The table holds 9 crystals that contain antimony with their Debye temperature, Poisson's ratio and shear modulus, all calculated with PET-OMAD-S using UPET 0.3.1.

```
crystal        structure  elastic Debye temperature (K)  Poisson's ratio  shear modulus (GPa)
Mg4GaSb             R-3m                         330.61            0.238                27.83
Al8Sb7As            Fmm2                         289.00            0.264                29.68
Ga5SbAs2P2           R3m                         313.73            0.267                35.92
GaSb         zinc blende                         234.37            0.270                26.04
IrSbS             Pmn2_1                         336.68            0.272                74.12
Ga3InSb3P            R3m                         238.61            0.290                25.53
AlIn6Sb7           I-4m2                         203.25            0.293                21.53
Sc4NiPd3Sb4        P-43m                         318.92            0.296                48.89
AlSb           NiAs type                         211.39            0.382                17.15
```

IrSbS has the highest shear modulus in the table (74.12 GPa), and AlSb has the lowest shear modulus (17.15 GPa). Where the Debye temperature is higher, the shear modulus is usually higher too. The rule is not strict. Mg4GaSb and Ga5SbAs2P2 do not fit the trend: Debye temperature 330.61 K against 313.73 K, yet shear modulus 27.83 GPa against 35.92 GPa, so the shear modulus of Mg4GaSb is lower. Mean shear modulus: 22.79 GPa over the 3 crystals that contain aluminium, 39.72 GPa over all others.